## Young's modulus and minimum optical phonon frequency in crystals that contain nitrogen

Calculations with PET-OMat-S in UPET provide the Young's modulus and minimum optical phonon frequency of the 11 crystals that contain nitrogen compiled below.

| crystal | structure | Young's modulus (GPa) | min. optical phonon at Γ (cm⁻¹) |
|---|---|---|---|
| HfMoCN | Pm | 328.87 | 118.61 |
| NbSi3N4 | Pm-3m | 161.54 | -372.92 |
| Y2Sc2InN5 | R3m | 261.67 | 81.73 |
| Ta2CrMoN4 | P3m1 | 85.65 | 42.70 |
| YSc2InN4 | Pmmm | 266.25 | 111.86 |
| NbMo5N6 | P-3m1 | 514.63 | 94.04 |
| Sc6Cr2CN | Fm-3m | 129.91 | -68.66 |
| TiW5N6 | P-31m | 575.17 | 121.59 |
| Sc7InN8 | R-3m | 326.50 | 72.59 |
| TaNb2V3N6 | Pm | 543.24 | 167.17 |
| TiNb2CN2 | Amm2 | 411.69 | 206.31 |

Across the table, Young's modulus and minimum optical phonon frequency tend to increase together: crystals with a higher Young's modulus mostly have a higher minimum optical phonon frequency. NbSi3N4 and Ta2CrMoN4 depart from this tendency. NbSi3N4 has the higher Young's modulus (161.54 GPa against 85.65 GPa), yet its minimum optical phonon frequency (-372.92 cm⁻¹) is lower than that of Ta2CrMoN4 (42.70 cm⁻¹).

Negative entries among the tabulated phonon frequencies correspond to imaginary frequencies. They mark structures that are not stable in the form considered.